## Longitudinal speed of sound, volume per atom and elastic constant C44 computed for crystals of space group P4_2/mnm

Listed below are 10 crystals of space group P4_2/mnm together with their longitudinal speed of sound, volume per atom and elastic constant C44. All values were obtained from PET-OMat-S calculations performed in UPET 0.3.1.

```
crystal   longitudinal speed of sound (km/s)  volume per atom (Å³)  C44 (GPa)
In3Fe                                  4.066                21.235      52.84
Ta2ZnO6                                5.963                11.865      69.30
HfNb2O6                                7.067                12.483      75.33
SiO2                                  11.250                 8.050     228.97
TiO2                                   9.286                10.702     116.97
CaTa2O6                                6.225                12.895      54.22
TiNi4As2                               5.469                12.913      64.83
ZnO                                    5.659                12.983      33.67
Ta2PdO6                                5.800                12.410      53.50
ZnSe                                   4.010                24.871      20.52
```

The elastic constant C44 ranges from 20.52 GPa for ZnSe to 228.97 GPa for SiO2. Crystals with a larger volume per atom tend to have a lower elastic constant C44, although the relation is not strict. TiNi4As2 and Ta2PdO6 run against the tendency: with a volume per atom of 12.913 Å³ against 12.410 Å³, TiNi4As2 has the larger volume per atom, whereas its elastic constant C44, 64.83 GPa against 53.50 GPa, is higher.